## Calculated shear modulus, electronic permittivity and elastic constant C33 for crystals that contain calcium

Below, the shear modulus, electronic permittivity and elastic constant C33 of 14 crystals that contain calcium are shown. These values were obtained from PBEsol calculations in VASP.

| crystal | structure | shear modulus (GPa) | electronic relative permittivity | C33 (GPa) |
|---|---|---|---|---|
| CaCS3 | R-3c | 11.9 | 5.07 | 36.03 |
| CaMgSi2O6 | R-3 | 77.7 | 2.93 | 217.51 |
| Ca2PBr | R-3m | 23.6 | 5.91 | 57.78 |
| BaCa2S3 | P-3m1 | 34.0 | 5.30 | 94.74 |
| Ca2BrCl3 | P-6m2 | 7.1 | 2.62 | 116.09 |
| CaHf2PbO6 | P4/mmm | 83.7 | 5.49 | 371.32 |
| CaTeO4 | I4_1/a | 31.4 | 4.09 | 128.64 |
| CaMg2Sb2 | P-3m1 | 27.4 | 10.74 | 69.21 |
| Ca2BiI | P3m1 | 5.1 | 6.41 | 47.81 |
| CaCrO4 | I4_1/amd | 29.5 | 3.69 | 187.67 |
| CaPbO3 | R-3 | 45.8 | 4.92 | 140.94 |
| SrCa2F6 | I4/mmm | 38.6 | 2.31 | 154.99 |
| BaCaTi2O6 | P4/mmm | 102.7 | 6.54 | 333.95 |
| Ca2ZnO3 | P-3m1 | 47.8 | 4.31 | 228.72 |

Of all entries, the elastic constant C33 of CaHf2PbO6 is highest (371.32 GPa). That of CaCS3 is lowest (36.03 GPa). In most cases, a higher shear modulus goes with a higher elastic constant C33. Exceptions may occur. Ca2PBr is an exception. Its shear modulus is higher than that of Ca2BrCl3 (23.6 GPa against 7.1 GPa). Yet its elastic constant C33, 57.78 GPa, is lower than that of Ca2BrCl3, 116.09 GPa. A mean elastic constant C33 of 229.82 GPa is obtained for the 7 crystals that contain oxygen. The remaining crystals give 82.38 GPa.